**Table of volume per atom and density for crystals of space group I4/mmm**

This file holds volume per atom and density for 13 crystals of space group I4/mmm. The values come from PBE calculations run in the unnamed plane-wave code. Note on mean atomic mass: it is derived from the formula alone.

```
crystal   volume per atom (Å³)  mean atomic mass (u)  density (g/cm³)
ZrH5                       8.6                  16.0             3.11
CeHf3O8                   11.6                  67.0             9.55
CaB3                      12.0                  18.1             2.52
Zr3Ti2C5                  12.0                  42.9             5.94
Si5O                      15.1                  26.1             2.87
ZnAg2                     16.7                  93.7             9.32
AgAs2                     20.7                  85.9             6.89
Mg3Hf                     22.2                  62.9             4.70
YSc2Pt2                   23.5                 113.8             8.03
YMg2O2                    24.6                  33.9             2.28
NaAu2Pb2                  30.2                 166.3             9.15
La3O2                     42.4                  89.7             3.52
Na2Sr                     42.8                  44.5             1.73
```

CeHf3O8 has the highest density in the table, 9.55 g/cm³. Na2Sr has the lowest density, 1.73 g/cm³. Sorting by mean atomic mass roughly sorts by density too. Crystals with a higher mean atomic mass mostly have a higher density. The trend does not hold for Na2Sr and ZrH5. Mean atomic mass: 44.5 u for Na2Sr, 16.0 u for ZrH5. Density: 1.73 g/cm³ for Na2Sr, 3.11 g/cm³ for ZrH5. So Na2Sr has the higher mean atomic mass, but its density is lower. Density is mean atomic mass divided by volume per atom. Na2Sr has the heavier atoms. But its volume per atom is 42.8 Å³, while that of ZrH5 is 8.6 Å³. The extra room makes Na2Sr the less dense crystal.